Calculated density and mean nearest-neighbour distance for crystals that contain yttrium

Below you will find density and mean nearest-neighbour distance of 11 crystals that contain yttrium. The numbers come from PET-OMat-S calculations run in UPET 0.3.1.

```
crystal            density (g/cm³)  mean nearest-neighbour distance (Å)
YAl2N3 (Cm)                   3.94                                1.956
Y2MnNiPb2 (P-4m2)             8.34                                2.888
ThYP4 (Pmn2_1)                6.02                                2.728
YGaIn2O6 (P-6m2)              5.93                                2.105
YTaP2Cl2 (R-3m)               5.08                                2.593
YSc2N3 (P-3m1)                4.86                                2.311
ErYCdHg (F-43m)               9.18                                3.221
Y3Sc2BN6 (P2/m)               4.91                                2.150
YPbBi2 (P4/mmm)               9.76                                3.426
YCuTe2 (P3m1)                 5.94                                2.724
YNiC2 (Amm2)                  5.85                                1.832
```

Of all the crystals listed, YPbBi2 has the highest density (9.76 g/cm³) and YAl2N3 the lowest (3.94 g/cm³). In most cases a higher density goes along with a larger mean nearest-neighbour distance.

YNiC2 and YSc2N3 are a case where it does not hold. YNiC2 has 5.85 g/cm³ for density and YSc2N3 has 4.86 g/cm³, yet the mean nearest-neighbour distance of YNiC2 is smaller, at 1.832 Å against 2.311 Å. A further case is YGaIn2O6. With 5.93 g/cm³, it has the higher density compared with 5.08 g/cm³ for YTaP2Cl2, yet its mean nearest-neighbour distance of 2.105 Å is smaller than the 2.593 Å found for YTaP2Cl2. Taking the 3 crystals that contain nitrogen as one group, their mean density is 4.57 g/cm³, while the rest of the table averages 7.01 g/cm³.